### Table of density, minimum optical phonon frequency and minimum direct gap for crystals of space group Fm-3m that contain chlorine

The table holds calculated density, minimum optical phonon frequency and minimum direct gap. It covers 16 crystals of space group Fm-3m that contain chlorine. The method is PBEsol, and the program is VASP.

| crystal | density (g/cm³) | min. optical phonon at Γ (cm⁻¹) | minimum direct gap (eV) |
|---|---|---|---|
| Tl2PtCl6 | 5.97 | 26 | 1.5 |
| NaSr2ClO6 | 4.74 | 31 | 1.1 |
| Cs2AlAgCl6 | 3.96 | 55 | 2.1 |
| Cs2AgPCl6 | 3.92 | 52 | 1.9 |
| Rb2AgBiCl6 | 3.88 | -51 | 2.7 |
| Cs2YAgCl6 | 3.80 | 10 | 4.0 |
| Cs2SnCl6 | 3.58 | 46 | 2.6 |
| Cs2TeCl6 | 3.55 | 44 | 2.8 |
| Na2PtCl6 | 3.53 | -81 | 1.6 |
| Rb2LaAgCl6 | 3.35 | -55 | 3.6 |
| LiTlCl3 | 3.27 | -178 | 1.2 |
| K2InAgCl6 | 3.15 | -64 | 0.8 |
| Li2TlBiCl6 | 3.03 | -167 | 1.4 |
| K2TeCl6 | 2.71 | -46 | 2.7 |
| K2TiCl6 | 2.45 | -26 | 2.1 |
| Na2TiCl6 | 2.39 | -78 | 1.9 |

The minimum optical phonon frequency ranges from -178 cm⁻¹ for LiTlCl3 to 55 cm⁻¹ for Cs2AlAgCl6. A higher minimum optical phonon frequency tends to go with a higher density. Compare K2TiCl6 with Na2PtCl6. The minimum optical phonon frequency of K2TiCl6, -26 cm⁻¹, is higher than the -81 cm⁻¹ of Na2PtCl6. The density of K2TiCl6, 2.45 g/cm³, is lower than the 3.53 g/cm³ of Na2PtCl6. This goes against the tendency. For the 5 crystals that contain caesium, the minimum optical phonon frequency averages 41 cm⁻¹. For all others it averages -63 cm⁻¹.

Read a negative phonon frequency in this table as an imaginary one. An imaginary frequency indicates that the crystal is not stable in the listed structure.